## Calculated change in volume per atom and density of states near the Fermi level of silicon-doped crystals

For 14 silicon-doped crystals, the following table gives the change in volume per atom and density of states near the Fermi level. All values were calculated with r2SCAN, using the unnamed plane-wave code.

```
crystal      crystal structure                      defect  change in volume (%)  DOS within 0.4 eV of the Fermi level (states/eV per atom)
Nb                         bcc  Si-doped, cell of 32 atoms                 -1.16                                                      1.239
RuO2                  P4_2/mnm  Si-doped, cell of 24 atoms                  5.08                                                      0.626
ZrCo6Ge6                P6/mmm  Si-doped, cell of 39 atoms                 -0.50                                                      0.575
YCo2Ge2                 I4/mmm  Si-doped, cell of 25 atoms                 -0.72                                                      0.564
AlPt3                   I4/mcm  Si-doped, cell of 32 atoms                 -0.04                                                      0.466
TaGe2                   P6_222  Si-doped, cell of 27 atoms                 -0.57                                                      0.300
LaAl3Ag                   I4mm  Si-doped, cell of 45 atoms                 -0.52                                                      0.279
BaMgAgGe2                I-4m2  Si-doped, cell of 25 atoms                 -0.45                                                      0.272
TaNbP2                      Cm  Si-doped, cell of 36 atoms                  0.34                                                      0.268
AlPd                     P2_13  Si-doped, cell of 32 atoms                 -0.38                                                      0.205
Al6Ni2CuPt                P3m1  Si-doped, cell of 30 atoms                 -0.70                                                      0.197
AlGaPN                     R3m  Si-doped, cell of 28 atoms                  0.02                                                      0.132
Cu2GeS3                   Imm2  Si-doped, cell of 30 atoms                 -0.89                                                      0.109
Ga2In2Sb3As                R3m  Si-doped, cell of 32 atoms                 -0.91                                                      0.095
```

The highest density of states near the Fermi level in the table belongs to Si-doped Nb, at 1.239 states/eV per atom, and the lowest to Si-doped Ga2In2Sb3As, at 0.095 states/eV per atom. The density of states near the Fermi level and the change in volume per atom of these crystals do not appear to be related in any clear way.